# Crystals with the zinc-blende structure: calculated elastic constant C12 and lattice parameter a

We calculated the elastic constant C12 and lattice parameter a of 14 crystals with the zinc-blende structure with PBE, using the unnamed code, and collect the results in the table below.

<table>
<tr><th>crystal</th><th>C12 (GPa)</th><th>a (Å)</th></tr>
<tr><td>InSb</td><td>28</td><td>6.64</td></tr>
<tr><td>GaSb</td><td>31</td><td>6.21</td></tr>
<tr><td>GeSn</td><td>32</td><td>6.22</td></tr>
<tr><td>AlSb</td><td>36</td><td>6.22</td></tr>
<tr><td>InAs</td><td>38</td><td>6.19</td></tr>
<tr><td>GaAs</td><td>41</td><td>5.75</td></tr>
<tr><td>SiGe</td><td>46</td><td>5.60</td></tr>
<tr><td>InP</td><td>46</td><td>5.96</td></tr>
<tr><td>GaP</td><td>53</td><td>5.51</td></tr>
<tr><td>TaGe</td><td>85</td><td>5.85</td></tr>
<tr><td>MgO</td><td>100</td><td>4.61</td></tr>
<tr><td>InN</td><td>103</td><td>5.05</td></tr>
<tr><td>ZnO</td><td>115</td><td>4.62</td></tr>
<tr><td>GaN</td><td>131</td><td>4.55</td></tr>
</table>

In general, the elastic constant C12 decreases as the lattice parameter a increases, so that a larger lattice parameter a mostly goes with a lower elastic constant C12. Comparing TaGe and SiGe shows a deviation from this behaviour, since TaGe combines a larger lattice parameter a (5.85 Å against 5.60 Å) with an elastic constant C12 that is higher (85 GPa against 46 GPa).

Averaged over the 3 crystals that contain antimony, the elastic constant C12 is 32 GPa, against 72 GPa for the others. With an elastic constant C12 of 131 GPa, GaN stands at the upper end of the range, while InSb, at 28 GPa, marks the lower end.